# Table of elastic constant C12 and shear modulus for elemental crystals

We ran rVV10 calculations in the unnamed plane-wave code for 6 elemental crystals and report their elastic constant C12 and shear modulus in the following table.

```
crystal	structure	C12 (GPa)	shear modulus (GPa)
Ac	fcc	20	14.1
La	fcc	22	15.1
Y	fcc	33	23.4
Sc	fcc	45	23.6
C	R-3m	182	113.0
C	diamond	114	511.2
```

The highest elastic constant C12 belongs to C (R-3m), at 182 GPa. The lowest belongs to Ac, at 20 GPa. The elastic constant C12 and the shear modulus broadly follow each other in this table: where one is higher, the other is mostly higher. Compare C (R-3m) and C (diamond): C (R-3m) has a higher elastic constant C12, 182 GPa against 114 GPa, and still its shear modulus of 113.0 GPa is lower than the 511.2 GPa of C (diamond).